**Calculated electron affinity, ionisation energy and band gap of films with (010) faces that contain oxygen**

The table lists 13 films with (010) faces that contain oxygen with their electron affinity, ionisation energy and band gap, all calculated with PBE in GPAW 26.7.0. All structures used here come from an earlier relaxation with PBEsol.

| crystal | crystal structure | film | electron affinity (eV) | ionisation energy (eV) | band gap (eV) |
|---|---|---|---|---|---|
| Si2CSO(010) | Cc | 9.3 Å | 3.919 | 5.97 | 2.0 |
| SiGeO4(010) | Cmmm | 15.3 Å | 5.335 | 7.65 | 2.3 |
| MgCdSnO4(010) | – | 10 Å, Mg at the surface | 5.288 | 6.66 | 1.4 |
| Hf2TiO6(010) | – | 8 Å, Ti at the surface | 2.555 | 4.80 | 2.2 |
| YNbO4(010) | P2/c | 10.8 Å | 3.832 | 7.02 | 3.2 |
| TiGeO4(010) | Cmmm | 9.6 Å | 6.625 | 7.42 | 0.8 |
| ZrHfO4(010) | P2_1/m | 7.1 Å | 2.258 | 5.78 | 3.5 |
| ZrTiO4(010) | Pc | 9.9 Å | 4.076 | 7.56 | 3.5 |
| TiO2(010) | Pnma | 7.5 Å | 4.330 | 7.71 | 3.4 |
| SiGeN2O(010) | Cc | 8.5 Å | 4.153 | 6.56 | 2.4 |
| SnSiO4(010) | Cmmm | 6.4 Å | 5.719 | 7.36 | 1.6 |
| CdBiBrO2(010) | P2_1/m | 8.4 Å | 3.399 | 6.28 | 2.9 |
| ZnCdSnO4(010) | – | 10 Å, Zn at the surface | 5.741 | 6.79 | 1.0 |

The largest electron affinity in the set belongs to TiGeO4(010) at 6.625 eV, the smallest to ZrHfO4(010) at 2.258 eV. As a tendency, the crystals with the larger band gaps are those with the smaller electron affinities, with some exceptions. One case against the tendency: TiO2(010) has a band gap of 3.4 eV and Hf2TiO6(010) one of 2.2 eV, but the electron affinity of TiO2(010) (4.330 eV) is larger than that of Hf2TiO6(010) (2.555 eV). Taking only the 3 crystals that contain tin, the mean electron affinity comes to 5.583 eV, against 4.048 eV for the remaining ones.